# Calculated distance to the site's neighbours and density of states near the Fermi level for point defects in crystals that contain oxygen

The values of distance to the site's neighbours and density of states near the Fermi level below were calculated, not measured. They cover 9 point defects in crystals that contain oxygen and were obtained with PBEsol in Quantum ESPRESSO.

<table>
<tr><th>crystal</th><th>crystal structure</th><th>defect</th><th>mean distance to neighbours (Å)</th><th>DOS within 0.4 eV of the Fermi level (states/eV per atom)</th></tr>
<tr><td>CuO</td><td>zinc blende</td><td>6.25% N</td><td>1.8221</td><td>1.0</td></tr>
<tr><td>RuO2</td><td>P4_2/mnm</td><td>Br-doped, cell of 24 atoms</td><td>2.2903</td><td>0.6</td></tr>
<tr><td>ZnCuO2</td><td>P3m1</td><td>P-doped, cell of 36 atoms</td><td>2.2017</td><td>0.6</td></tr>
<tr><td>NbV3O8</td><td>Pmm2</td><td>12.5% N</td><td>1.8807</td><td>0.4</td></tr>
<tr><td>Sr2VReO6</td><td>Fm-3m</td><td>16.7% N</td><td>1.8536</td><td>0.3</td></tr>
<tr><td>CrO2</td><td>P4_2/mnm</td><td>Sb-doped, cell of 24 atoms</td><td>1.9780</td><td>0.3</td></tr>
<tr><td>BaMoO3</td><td>Cmmm</td><td>25% Sc, +2% biaxial strain in the (110) plane</td><td>2.0920</td><td>0.3</td></tr>
<tr><td>Sr2TiRuO6</td><td>P4/mmm</td><td>16.7% N</td><td>1.8908</td><td>0.3</td></tr>
<tr><td>KLaTa2O6</td><td>Fm-3m</td><td>8.33% F</td><td>2.1348</td><td>0.3</td></tr>
</table>

The distance to the site's neighbours ranges from 1.8221 Å for CuO with 6.25% N to 2.2903 Å for Br-doped RuO2. No clear pattern links the density of states near the Fermi level to the distance to the site's neighbours in this set.